My calculations with r2SCAN in GPAW gave the minimum direct gaps of the 9 crystals of three elements shown in the table. All structures were taken from an earlier relaxation with PBEsol. The mean atomic mass in the table is not a result of my calculations. It follows directly from the formula of each crystal.

| crystal | minimum direct gap (eV) | mean atomic mass (u) |
|---|---|---|
| Cu3BiS3 (R-3) | 0.94 | 70.83 |
| ScGaN2 (R-3m) | 3.38 | 35.67 |
| HgCdTe2 (P-4m2) | 0.42 | 142.05 |
| Ca6TiO8 (Fm-3m) | 4.01 | 27.76 |
| YVO4 (I4_1/amd) | 3.35 | 33.97 |
| ScNiSb (half-Heusler) | 1.42 | 75.14 |
| LaYO3 (P-3m1) | 4.40 | 55.16 |
| Cs5NaSe3 (P-62m) | 1.64 | 102.72 |
| GaAlN2 (Pmn2_1) | 3.59 | 31.18 |

At the top of the range for minimum direct gap is LaYO3 with 4.40 eV, and at the bottom is HgCdTe2 with 0.42 eV. In general I found that a higher mean atomic mass goes together with a smaller minimum direct gap, but not in every case. An example that breaks the pattern is LaYO3 compared with YVO4. Its mean atomic mass (55.16 u) is higher than that of YVO4 (33.97 u), and still its minimum direct gap (4.40 eV) is larger than the 3.35 eV of YVO4. Cs5NaSe3 and Cu3BiS3 also do not follow the pattern. With 102.72 u, Cs5NaSe3 has the higher mean atomic mass of the two (Cu3BiS3 has 70.83 u), but its minimum direct gap is larger: 1.64 eV for Cs5NaSe3 and 0.94 eV for Cu3BiS3.